**The minimum direct gap and ionisation energy of films that contain magnesium from calculation**

The table lists the calculated minimum direct gap and ionisation energy of 20 films that contain magnesium, obtained with HSE06@PBE in GPAW 26.7.0. Structural relaxation was carried out beforehand with PBE.

| crystal | crystal structure | film | minimum direct gap (eV) | ionisation energy (eV) |
|---|---|---|---|---|
| CaMgF4(010) | Cmmm | 10.7 Å | 7.852 | 9.83 |
| MgCdSe2(11-20) | P3m1 | 6.5 Å | 2.984 | 6.57 |
| MgHg2SeS2(11-20) | P3m1 | 8.5 Å | 2.033 | 6.47 |
| MgSe(110) | rock salt | 5.8 Å | 0.979 | 5.15 |
| Mg3Zn2O5(0001) | – | 11 Å, Zn at the surface | 3.799 | 7.20 |
| Mg2SeS(11-20) | R3m | 8.3 Å | 3.862 | 6.93 |
| MgZnS2(001) | – | 10 Å, Zn at the surface | 2.568 | 6.32 |
| Mg4ZnS5(100) | C2/m | 15.9 Å | 2.343 | 5.76 |
| Mg3ZnO4(100) | I4/mmm | 6.4 Å | 4.520 | 6.24 |
| MgZn2SeS2(11-20) | P3m1 | 5.9 Å | 3.490 | 6.76 |
| MgZnF4(100) | Cmmm | 6.7 Å | 6.741 | 11.04 |
| Mg2CdHgTe4(010) | Cm | 4.7 Å | 2.763 | 6.04 |
| MgNb2O6(100) | P-42_1m | 9.5 Å | 5.058 | 8.94 |
| Mg4SiGe(11-20) | R-3m | 9.0 Å | 0.891 | 4.02 |
| MgGeN2(100) | Pna2_1 | 8.3 Å | 2.490 | 5.75 |
| MgZn2O3(010) | Imm2 | 14.7 Å | 3.257 | 7.62 |
| Mg3Zn2Sn3O8(100) | – | 8 Å, Sn at the surface | 2.886 | 4.95 |
| CaMgGe(110) | half-Heusler | 19.2 Å | 1.162 | 3.90 |
| LiMgP(10-10) | P-62m | 5.7 Å | 1.065 | 4.37 |
| MgSiSb2(010) | Pna2_1 | 4.5 Å | 1.414 | 5.39 |

The ionisation energy is highest for MgZnF4(100) (11.04 eV) and lowest for CaMgGe(110) (3.90 eV). Crystals with a larger minimum direct gap tend to have a higher ionisation energy.

Compared with MgHg2SeS2(11-20), Mg3Zn2Sn3O8(100) has the larger minimum direct gap (2.886 eV against 2.033 eV), yet its ionisation energy is lower, at 4.95 eV against 6.47 eV. Crystals that contain germanium (3 in the table) average 4.56 eV in ionisation energy, the others 6.80 eV.